### Niobium-doped crystals that contain tungsten, calculated distance to the site's neighbours and change in volume per atom

The table below lists the distance to the site's neighbours and change in volume per atom of 15 niobium-doped crystals that contain tungsten, calculated with PET-OMAD-S in UPET.

```
crystal    crystal structure                                                                 defect  mean distance to neighbours (Å)  change in volume (%)
WO3                   P4/nmm                                             Nb-doped, cell of 32 atoms                             1.93                   1.1
WMoSi4                    P2                                             Nb-doped, cell of 36 atoms                             2.63                   0.6
Ta3WMo3                  R3m  Nb-doped, −2.25% biaxial strain in the (0001) plane, cell of 28 atoms                             2.93                   0.0
ZrW2             cubic Laves                                             Nb-doped, cell of 24 atoms                             2.70                   0.5
W                        bcc                                             Nb-doped, cell of 32 atoms                             2.75                   0.3
WTeO6                    R-3     Nb-doped, +1% biaxial strain in the (0001) plane, cell of 32 atoms                             1.96                   0.7
WSi2                  I4/mmm    Nb-doped, −2.4% biaxial strain in the (001) plane, cell of 27 atoms                             2.61                   0.5
TiW2               CdI2 type                                             Nb-doped, cell of 27 atoms                             2.74                   0.4
HfWCN                   P3m1                                             Nb-doped, cell of 36 atoms                             2.30                  -0.5
HfWO5                   Pmma                                             Nb-doped, cell of 28 atoms                             1.96                   1.3
TaW2Mo2C5               P3m1                                             Nb-doped, cell of 40 atoms                             2.23                   0.4
ReW2O9                  Cmmm                                             Nb-doped, cell of 24 atoms                             1.97                   0.8
WMoO6                 P4/nmm                                             Nb-doped, cell of 32 atoms                             1.92                   1.0
Ba2MgWO6               Fm-3m                                             Nb-doped, cell of 40 atoms                             1.99                   0.5
WMoN2                   P3m1                                             Nb-doped, cell of 32 atoms                             2.19                   0.4
```

There was a general trend in the table for the distance to the site's neighbours to be smaller when the change in volume per atom was larger. Nb-doped WMoSi4 and Nb-doped WMoN2 went against the tendency. The change in volume per atom was larger for Nb-doped WMoSi4 (0.6 %) than for Nb-doped WMoN2 (0.4 %), while the distance to the site's neighbours of Nb-doped WMoSi4 (2.63 Å) was larger than that of Nb-doped WMoN2 (2.19 Å). The largest distance to the site's neighbours in the table was found for Nb-doped Ta3WMo3, at 2.93 Å. The smallest distance to the site's neighbours was that of Nb-doped WMoO6, at 1.92 Å.